Calculated surface energy and density of states near the Fermi level of films with (100) faces

We calculated the surface energy and density of states near the Fermi level of 10 films with (100) faces with r2SCAN. The calculations were run in the unnamed plane-wave code. The results are in the table.

| crystal | crystal structure | film | surface energy (J/m²) | DOS within 0.2 eV of the Fermi level (states/eV per atom) |
|---|---|---|---|---|
| Ta6Nb(100) | C2/m | 10.3 Å | 2.744 | 1.2 |
| Nb8Sn(100) | I4/mmm | 9.8 Å | 2.623 | 1.1 |
| YPd2Ge2(100) | I4/mmm | 6.3 Å | 1.451 | 0.8 |
| Al4CoNiRu2(100) | I4/mmm | 8.3 Å | 2.266 | 0.7 |
| BaPtSi3(100) | I4mm | 6.6 Å | 0.892 | 0.5 |
| ThAu2Si2(100) | I4/mmm | 8.6 Å | 1.231 | 0.5 |
| RuB2(100) | Pmmn | 5.7 Å | 2.672 | 0.3 |
| ThOsSi3(100) | I4mm | 6.3 Å | 1.603 | 0.3 |
| Ca2CuCl2O2(100) | I4/mmm | 3.8 Å | 0.714 | 0.2 |
| Li2InSbSe4(100) | I-4m2 | 13.9 Å | 0.246 | 0.0 |

Crystals with a higher density of states near the Fermi level mostly have a higher surface energy as well. This is a trend, not a strict rule. YPd2Ge2(100) does not fit the trend when compared with RuB2(100). It has the higher density of states near the Fermi level of the two (0.8 states/eV per atom and 0.3 states/eV per atom). However, its surface energy is lower (1.451 J/m² and 2.672 J/m²). The highest surface energy belongs to Ta6Nb(100), with 2.744 J/m². The lowest surface energy belongs to Li2InSbSe4(100), with 0.246 J/m².